**Computed formation energy and volume per atom: crystals of four elements**

In the table, 13 crystals of four elements are given with their formation energy and volume per atom, which were obtained from PBE calculations in Quantum ESPRESSO. The mean atomic mass is not a calculated result but follows from the formula.

```json
[
  {"crystal": "KNb2CuO6 (R32)", "mean atomic mass (u)": 38.4, "formation energy (eV/atom)": -2.1312, "volume per atom (Å³)": 12.15},
  {"crystal": "Hf2Ti3C2N3 (R3m)", "mean atomic mass (u)": 56.7, "formation energy (eV/atom)": -1.4016, "volume per atom (Å³)": 10.79},
  {"crystal": "Na2MgSi2O6 (R-3)", "mean atomic mass (u)": 20.2, "formation energy (eV/atom)": -2.3140, "volume per atom (Å³)": 12.41},
  {"crystal": "Cs2CdHgH6 (Fm-3m)", "mean atomic mass (u)": 58.5, "formation energy (eV/atom)": 0.0758, "volume per atom (Å³)": 16.24},
  {"crystal": "AlInCu2Se4 (P-3m1)", "mean atomic mass (u)": 73.1, "formation energy (eV/atom)": -0.3556, "volume per atom (Å³)": 24.87},
  {"crystal": "Ca2HfSnO6 (P4/mmm)", "mean atomic mass (u)": 47.3, "formation energy (eV/atom)": -2.6423, "volume per atom (Å³)": 13.64},
  {"crystal": "HfTi2Pb3O9 (P4mm)", "mean atomic mass (u)": 69.3, "formation energy (eV/atom)": -2.3577, "volume per atom (Å³)": 14.10},
  {"crystal": "WMoSi2Ge2 (Amm2)", "mean atomic mass (u)": 80.2, "formation energy (eV/atom)": -0.1966, "volume per atom (Å³)": 14.48},
  {"crystal": "LiZn2InSe4 (I-42m)", "mean atomic mass (u)": 71.1, "formation energy (eV/atom)": -0.7869, "volume per atom (Å³)": 25.05},
  {"crystal": "Zr4Ti3VSi8 (Pm)", "mean atomic mass (u)": 49.0, "formation energy (eV/atom)": -0.7720, "volume per atom (Å³)": 16.18},
  {"crystal": "MnFeCoPd (P4mm)", "mean atomic mass (u)": 69.0, "formation energy (eV/atom)": 0.0361, "volume per atom (Å³)": 13.10},
  {"crystal": "ZrHfSi2O8 (I-4)", "mean atomic mass (u)": 37.8, "formation energy (eV/atom)": -3.0785, "volume per atom (Å³)": 10.01},
  {"crystal": "Cd5HgTe3S3 (Pm)", "mean atomic mass (u)": 103.5, "formation energy (eV/atom)": -0.4413, "volume per atom (Å³)": 31.03}
]
```

When the crystals are compared by mean atomic mass, those with the higher values are mostly found to have a larger volume per atom too. MnFeCoPd and Zr4Ti3VSi8 go against this. Although the mean atomic mass of MnFeCoPd (69.0 u) is higher than that of Zr4Ti3VSi8 (49.0 u), a smaller volume per atom is obtained for MnFeCoPd: 13.10 Å³ against 16.18 Å³. Among the listed crystals, 5 contain oxygen. Their mean volume per atom is 12.46 Å³, against 18.97 Å³ for the others.